**Crystals that contain magnesium: effective hole mass, band gap and volume per atom**

The table below gives calculated values of the effective hole mass, band gap and volume per atom for 9 crystals that contain magnesium. All calculations used N12 as implemented in VASP.

```
crystal      structure  hole mass (mₑ)  band gap (eV)  volume per atom (Å³)
MgTiO3             R3c           2.069            3.4                  9.98
MgSiO3             R3c           1.845            6.0                  8.18
MgHgS2            R-3m           1.026            1.7                 23.62
CaMgInAgSe4        I-4           0.660            1.4                 28.66
Mg2InAgSe4       I-42m           0.375            1.3                 26.63
MgZn5Se6          Pmm2           0.292            1.6                 23.02
MgZn5Te6          Pmm2           0.227            1.4                 28.98
MgHgTe2          I-42d           0.206            0.8                 34.15
MgCu2GeSe4       I-42m           0.186            0.3                 22.37
```

Of all entries, MgTiO3 has the largest effective hole mass (2.069 mₑ) and MgCu2GeSe4 the smallest (0.186 mₑ). A larger effective hole mass is, for most entries, accompanied by a larger band gap. For CaMgInAgSe4 and MgZn5Se6, the trend does not hold: the effective hole mass is 0.660 mₑ for CaMgInAgSe4 and 0.292 mₑ for MgZn5Se6, whereas the band gap is 1.4 eV and 1.6 eV, respectively, so the band gap of CaMgInAgSe4 is smaller. The 4 crystals that contain selenium have a mean effective hole mass of 0.378 mₑ, compared with 1.075 mₑ for the rest.